### The elastic constant C12 and shear modulus of elemental crystals

Calculations with VASP 6.6.1 at the TPSS level furnish the elastic constant C12 and shear modulus of the 9 elemental crystals collected in the following table.

```
crystal  structure  C12 (GPa)  shear modulus (GPa)
Ir             fcc     244.65                  235
Bi           Pm-3m       8.73                   17
Ge           Pm-3m      29.87                   20
Sb           Pm-3m      15.05                   22
W              bcc     211.46                  162
Pd             fcc     173.61                   51
Rh             fcc     200.53                  167
Ta             bcc     168.31                   77
Al             fcc      67.81                   35
```

The shear modulus is highest for Ir, with 235 GPa, and lowest for Bi, with 17 GPa. There is a general tendency for the elastic constant C12 to be higher in those crystals whose shear modulus is higher. Compare Sb with Ge. With 22 GPa against 20 GPa, Sb has a higher shear modulus, yet its elastic constant C12 of 15.05 GPa is lower than the 29.87 GPa of Ge.